# Volume per atom, maximum atomic spin moment and formation energy for a set of crystals that contain chromium

This section reports volume per atom, maximum atomic spin moment and formation energy of 12 crystals that contain chromium, computed with PBE+U in VASP. Mean atomic masses in the table are derived from the formulae, not from the calculations.

| crystal | structure | volume per atom (Å³) | mean atomic mass (u) | max. spin moment of an atom (μB) | formation energy (eV/atom) |
|---|---|---|---|---|---|
| Li5CrF8 | R-3m | 10.39 | 17 | 2.91 | -3.172 |
| NaCrSi2O6 | C2/c | 10.99 | 23 | 2.92 | -2.897 |
| K2CrSi3O9 | P1 | 14.55 | 24 | 2.12 | -2.821 |
| BaCrB3O7 | Cmme | 9.83 | 28 | 2.95 | -2.890 |
| V8Cr2O15F5 | Amm2 | 11.09 | 28 | 2.93 | -2.629 |
| MnCrO4 | Cmcm | 13.47 | 28 | 4.55 | -1.882 |
| Li2CrPdO4 | C2/m | 9.82 | 30 | 2.93 | -1.836 |
| CrCoCuF6 | P4_2nm | 12.39 | 32 | 3.12 | -2.377 |
| Mn7Cr4CoO16 | C222 | 11.36 | 32 | 4.58 | -2.132 |
| Sr2Ca2Cr3O10 | I4/mmm | 11.93 | 34 | 2.05 | -2.680 |
| MnCr2Cd2O8 | Cm | 13.37 | 39 | 4.55 | -1.675 |
| Cr4Tl2O9 | P-3c1 | 11.77 | 51 | 2.98 | -1.851 |

Of the crystals listed, MnCr2Cd2O8 has the highest formation energy, at -1.675 eV/atom, and Li5CrF8 the lowest, at -3.172 eV/atom. Crystals with a higher mean atomic mass tend to have a higher formation energy as well, though not in every case. Sr2Ca2Cr3O10 and MnCrO4 do not follow this tendency. Sr2Ca2Cr3O10 has the higher mean atomic mass (34 u against 28 u), but its formation energy (-2.680 eV/atom) is lower than that of MnCrO4 (-1.882 eV/atom). For the 3 crystals in the table that contain manganese, the formation energy averages -1.896 eV/atom. The remaining crystals average -2.573 eV/atom.

It is not shown here that all of these crystals are obtainable. Several may exist only on paper.